We calculated the band gap and ionisation energy of 12 films with (100) faces with LAK as implemented in VASP 6.6.1, and the table that follows reports the values obtained. Before these calculations, the crystal structures had been relaxed with PBEsol.

<table>
<tr><th>crystal</th><th>crystal structure</th><th>film</th><th>band gap (eV)</th><th>ionisation energy (eV)</th></tr>
<tr><td>Al3InO6(100)</td><td>–</td><td>12 Å, In at the surface</td><td>3.90</td><td>6.8</td></tr>
<tr><td>KCu3S2(100)</td><td>C2/m</td><td>13.2 Å</td><td>0.50</td><td>3.4</td></tr>
<tr><td>Cd2Hg3Te4Se(100)</td><td>Imm2</td><td>6.8 Å</td><td>1.27</td><td>5.2</td></tr>
<tr><td>Al6SbAs2P3(100)</td><td>C2</td><td>6.0 Å</td><td>0.41</td><td>5.5</td></tr>
<tr><td>NaNO2(100)</td><td>Imm2</td><td>3.5 Å</td><td>3.37</td><td>6.1</td></tr>
<tr><td>In3Sb2As(100)</td><td>I-4m2</td><td>4.5 Å</td><td>1.17</td><td>4.9</td></tr>
<tr><td>HfO2(100)</td><td>P4_2/nmc</td><td>7.1 Å</td><td>4.32</td><td>6.1</td></tr>
<tr><td>Zn5TeSeS3(100)</td><td>Imm2</td><td>7.9 Å</td><td>2.10</td><td>5.3</td></tr>
<tr><td>ZrHfO4(100)</td><td>P2_1</td><td>10.1 Å</td><td>3.85</td><td>7.5</td></tr>
<tr><td>TiO2(100)</td><td>P4_2/mnm</td><td>13.8 Å</td><td>2.74</td><td>8.1</td></tr>
<tr><td>Ag2GeS3(100)</td><td>Cmc2_1</td><td>17.5 Å</td><td>1.52</td><td>5.8</td></tr>
<tr><td>Al5Sb3As2(100)</td><td>I-4m2</td><td>8.5 Å</td><td>1.10</td><td>5.1</td></tr>
</table>

The band gap of HfO2(100), 4.32 eV, is the largest in the set, whereas that of Al6SbAs2P3(100), 0.41 eV, is the smallest. A general tendency emerges from the data, in that a larger band gap is usually found in crystals with a higher ionisation energy.

An exception to the trend appears when TiO2(100) is compared with HfO2(100). The ionisation energy of TiO2(100), 8.1 eV, is higher than that of HfO2(100), 6.1 eV, and still its band gap is smaller, 2.74 eV against 4.32 eV. Splitting the table into the 5 crystals that contain oxygen and the rest, we obtain mean band gap values of 3.64 eV and 1.15 eV, respectively.